## Calculated Poisson's ratio, transverse speed of sound, mean nearest-neighbour distance and shear modulus of crystals of space group Im-3m

All values in the table are calculated. They cover the Poisson's ratio, transverse speed of sound, mean nearest-neighbour distance and shear modulus of 10 crystals of space group Im-3m and come from SevenNet-0 runs in SevenNet 0.13.0.

| crystal | Poisson's ratio | transverse speed of sound (km/s) | mean nearest-neighbour distance (Å) | shear modulus (GPa) |
|---|---|---|---|---|
| In4Pt | 0.443 | 1.0 | 2.75 | 8.18 |
| Cs4SnPb3F12 | 0.327 | 1.7 | 2.63 | 15.68 |
| Cs4Sn3PbF12 | 0.333 | 1.8 | 2.60 | 16.02 |
| Ta7In | 0.456 | 1.0 | 2.89 | 16.44 |
| Hf3NbAl12 | 0.407 | 1.9 | 2.86 | 21.51 |
| MnZn4 | 0.337 | 2.2 | 2.41 | 30.38 |
| Rb3NaMg4F12 | 0.256 | 3.2 | 2.21 | 37.84 |
| Nb4Co7Ge6 | 0.362 | 2.6 | 2.48 | 60.53 |
| Mn3FeIr12 | 0.382 | 1.9 | 2.68 | 70.98 |
| Na4Ta3NbO12 | 0.277 | 4.1 | 2.16 | 99.71 |

- At the top end, Ta7In reaches a mean nearest-neighbour distance of 2.89 Å, and at the bottom end Na4Ta3NbO12 has 2.16 Å.
- The Poisson's ratio generally follows the mean nearest-neighbour distance: where one is larger, the other is usually higher.
- One exception is Cs4SnPb3F12, whose mean nearest-neighbour distance of 2.63 Å is larger than the 2.41 Å of MnZn4, whilst its Poisson's ratio, 0.327, is lower than 0.337.

Bear in mind that some of these crystals exist only on paper, and calculations of this kind do not tell us which can be made.